Listed here are 13 crystals of four elements together with their bulk modulus and shear modulus. The calculations used MACE-MPA-0 as implemented in MACE 0.3.16.

```
crystal      structure  bulk modulus (GPa)  shear modulus (GPa)
TaW3Si4Ge4          Cm              212.40                  144
Ti2NbVSi8         C222              163.15                  116
Hf3Rh3Si2Ge        P-6              189.50                   83
Y2TaBiO7          Imma              152.23                   78
Sr2ZrTaO6       P4/mmm              162.90                   76
Al2InB3N6           Cm              160.44                   67
Sr2ZrOsO6       P4/mmm              159.07                   67
HfTiCo4Ge4        Cmmm              175.52                   61
Al3NiPtIr         P4mm              207.37                   57
LaTaPb2O6         C2/m              104.58                   36
BaCaAl4Ga4        Cmmm               48.96                   28
CuAuSnBi          P3m1               68.96                   18
Na3PSe2S2           Cc               21.49                    7
```

As a rule, the entries with a higher shear modulus are also those with a higher bulk modulus. Compare Y2TaBiO7 with Al3NiPtIr. Y2TaBiO7 has the higher shear modulus, 78 GPa against 57 GPa, and still its bulk modulus of 152.23 GPa is lower than the 207.37 GPa of Al3NiPtIr. The shear modulus is highest for TaW3Si4Ge4 and lowest for Na3PSe2S2, at 144 GPa and 7 GPa respectively.